Crystals that contain sodium: band gap, mean nearest-neighbour distance and effective electron mass

Here we give calculated band gap, mean nearest-neighbour distance and effective electron mass for 11 crystals that contain sodium. All values come from r2SCAN runs in GPAW.

```
crystal            band gap (eV)  mean nearest-neighbour distance (Å)  electron mass (mₑ)
NaLi2Sb (Heusler)          1.199                                 2.95                0.28
Na2PtC2 (P-3m1)            0.473                                 1.96                0.16
NaLi2As (Heusler)          1.647                                 2.78                0.30
NaAgCl2 (P3m1)             2.553                                 2.78                0.43
Na3YBr6 (Fm-3m)            3.827                                 3.00                0.44
NaLi2Bi (Heusler)          0.865                                 3.02                0.26
NaCu2Br3 (Cmcm)            1.830                                 2.61                0.36
NaTaO3 (R-3)               5.224                                 2.01                2.19
Na2HgSe2 (I4/mmm)          1.450                                 2.67                0.30
Na2InAgF6 (Fm-3m)          1.401                                 2.29                0.51
Na2CO3 (C2/m)              4.842                                 1.66                0.61
```

- In this set, the band gap is largest for NaTaO3 (5.224 eV) and smallest for Na2PtC2 (0.473 eV).
- Broadly, a larger band gap goes with a larger effective electron mass in this set.
- NaCu2Br3 runs against this trend: its band gap is larger than that of Na2InAgF6 (1.830 eV against 1.401 eV), yet its effective electron mass, at 0.36 mₑ, is smaller than the 0.51 mₑ of Na2InAgF6.
- In the series NaLi2As 1.647 eV, NaLi2Sb 1.199 eV, NaLi2Bi 0.865 eV, each step down the group brings a drop in band gap.